### Table of ionisation energy, electron affinity and minimum direct gap for films with (001) faces

This entry lists 7 films with (001) faces together with their ionisation energy, electron affinity and minimum direct gap, which I obtained from HSE03 calculations in VASP 6.6.1. Before these calculations I relaxed the structures with r2SCAN.

```
crystal      crystal structure              film  ionisation energy (eV)  electron affinity (eV)  minimum direct gap (eV)
AlSiP3(001)               Pnma             9.1 Å                   5.406                    4.78                     0.95
BiVO4(001)              I4_1/a             5.8 Å                   8.022                    4.32                     3.77
Si(001)                   Ia-3  13.3 Å, H-capped                   4.478                    4.00                     0.48
GaAs(001)                 Pa-3            10.6 Å                   5.037                    3.98                     1.06
NbInO4(001)               P2/c            10.3 Å                   7.650                    3.77                     3.89
InAs(001)                 Pa-3             3.8 Å                   5.631                    3.44                     2.35
YbTe(001)            rock salt            12.5 Å                   5.120                    3.02                     2.10
```

The minimum direct gap ranges from 0.48 eV for Si(001) to 3.89 eV for NbInO4(001). There is a tendency for the minimum direct gap to be larger in crystals whose ionisation energy is higher, but it does not hold for every pair. An exception I find is AlSiP3(001), whose ionisation energy (5.406 eV) is higher than that of GaAs(001) (5.037 eV) while its minimum direct gap (0.95 eV) is smaller than that of GaAs(001) (1.06 eV).